Crystals of space group R3m that contain sulfur compared by elastic constant C13, elastic constant C12 and elastic constant C33

Calculated values of elastic constant C13, elastic constant C12 and elastic constant C33 for 10 crystals of space group R3m that contain sulfur are collected in the table. The calculations used PET-OMAD-S+D3(BJ) in UPET 0.3.1.

```
crystal     C13 (GPa)  C12 (GPa)  C33 (GPa)
As2Te2S            51      46.84         62
Mo2TeSe2S          29      55.79         88
Bi2TeSeS           36      30.01         59
Cd5Te2Se2S         38      42.11         83
ScBi2SbS6          29      31.21         63
Zn5TeS4            44      52.07        134
BiSbTe2S           38      29.47         63
Mg2Cd2TeS3         39      44.92         88
Mg5TeS4            38      44.52         84
Sb2TeSeS           31      19.21         57
```

The elastic constant C12 is highest for Mo2TeSe2S (55.79 GPa) and lowest for Sb2TeSeS (19.21 GPa). Crystals with a higher elastic constant C12 mostly have a higher elastic constant C33 as well, though not without exceptions.

Compare As2Te2S with Cd5Te2Se2S: As2Te2S has the higher elastic constant C12, 46.84 GPa against 42.11 GPa, and still its elastic constant C33 (62 GPa) is lower than that of Cd5Te2Se2S (83 GPa). For the 3 crystals that contain antimony, the mean elastic constant C12 comes to 26.63 GPa. The other crystals give a mean of 45.18 GPa.